Using UPET 0.3.1 with PET-MAD-S 1.6, we computed volume per atom and density for 9 crystals of three elements. The values follow.

```
crystal    structure  volume per atom (Å³)  density (g/cm³)
Au2Ge2Te5       P3m1                  25.8             8.42
Zn6GaBi         R-3m                  18.1             7.71
InAuSb2          R3m                  31.7             7.26
ZrNbP           Pnma                  17.2             6.94
TiCoSi          Pnma                  12.8             5.84
Ga3PN2        Cmc2_1                  13.8             5.36
TaSbO5          I4mm                  18.3             4.96
Mg2TeSe        P-4m2                  29.9             3.55
NaMgP         P4/nmm                  21.2             2.04
```

In this set, the density does not follow the volume per atom in any clear way. In g/cm³, the density equals 1.6605 times the mean atomic mass in u over the volume per atom in Å³.